### Results for point defects in crystals that contain manganese: maximum shift of a host atom and outward shift of the neighbours

Listed below are 14 point defects in crystals that contain manganese together with their maximum shift of a host atom and outward shift of the neighbours, as calculated with PBE using VASP.

| crystal | crystal structure | defect | max. shift of a host atom (Å) | mean outward shift of neighbours (Å) |
|---|---|---|---|---|
| Sc2MnSe4 | spinel | Se vacancy, cell of 27 atoms | 2.01 | 0.78 |
| CsMnI3 | P6_3/mmc | I vacancy, cell of 29 atoms | 0.41 | 0.40 |
| Cs2MnNiI6 | P-3m1 | I vacancy, cell of 29 atoms | 0.50 | 0.37 |
| MnF2 | P4_2/mnm | Mn vacancy, cell of 23 atoms | 0.35 | 0.26 |
| Ba2MnMoO6 | Fm-3m | Ba vacancy, cell of 29 atoms | 0.30 | 0.05 |
| MgMnGe | P4/nmm | Mg vacancy, cell of 23 atoms | 0.16 | 0.00 |
| Mg4MnO5 | R-3m | O vacancy (site 2 of 3), cell of 39 atoms | 0.06 | −0.01 |
| MnPdAs | P-62m | Mn-on-As antisite (next to 6 Mn and 3 Pd), cell of 27 atoms | 0.79 | −0.01 |
| TiMnO3 | R3c | Mn-on-Ti antisite, cell of 40 atoms | 0.06 | −0.04 |
| Mn3Ir | P6_3/mmc | Mn-on-Ir antisite, cell of 24 atoms | 0.05 | −0.04 |
| LaMnSi | P4/nmm | Si vacancy, cell of 23 atoms | 0.09 | −0.05 |
| MnB2 | P6/mmm | B vacancy, cell of 23 atoms | 0.05 | −0.05 |
| Mn3Si | Fm-3m | Mn vacancy (next to 8 Mn), cell of 31 atoms | 0.10 | −0.10 |
| MnHg | CsCl type | Mn vacancy, cell of 31 atoms | 0.13 | −0.13 |

For most pairs of crystals, the one with the larger outward shift of the neighbours also has the larger maximum shift of a host atom. The Mn-on-Ir antisite in Mn3Ir and the Mn vacancy in MnHg run against this tendency. The Mn-on-Ir antisite in Mn3Ir has the larger outward shift of the neighbours of the two (−0.04 Å and −0.13 Å), while its maximum shift of a host atom is smaller (0.05 Å and 0.13 Å).